Table of density, mean nearest-neighbour distance, density of states near the Fermi level and formation energy for crystals that contain molybdenum

The density, mean nearest-neighbour distance, density of states near the Fermi level and formation energy shown for these 8 crystals that contain molybdenum come from LDA calculations run in Quantum ESPRESSO.

```
crystal   structure  density (g/cm³)  mean nearest-neighbour distance (Å)  DOS within 0.2 eV of the Fermi level (states/eV per atom)  formation energy (eV/atom)
MoO2       P4_2/mnm              6.7                               1.9427                                                        0.3                      −2.308
CrMoN2         Pmm2              8.4                               2.0615                                                        0.6                      −0.816
NiMo2B2        Immm              9.1                               2.0616                                                        0.4                      −0.544
Hf3MoN2        Imm2             12.9                               2.1162                                                        0.5                      −1.297
Al2W3Mo3        R32             12.6                               2.5236                                                        0.4                      −0.173
Rh5Mo            Cm             12.5                               2.6331                                                        1.1                      −0.136
TiMo      CsCl type              8.0                               2.6825                                                        1.6                      −0.076
TaMo2        I4/mmm             13.2                               2.7114                                                        0.4                      −0.173
```

A higher formation energy mostly goes with a larger mean nearest-neighbour distance. Rh5Mo runs against this: its formation energy is higher than that of TaMo2 (−0.136 eV/atom against −0.173 eV/atom), yet its mean nearest-neighbour distance is smaller (2.6331 Å against 2.7114 Å). Of the crystals listed, TaMo2 has the largest mean nearest-neighbour distance, at 2.7114 Å, and MoO2 the smallest, at 1.9427 Å.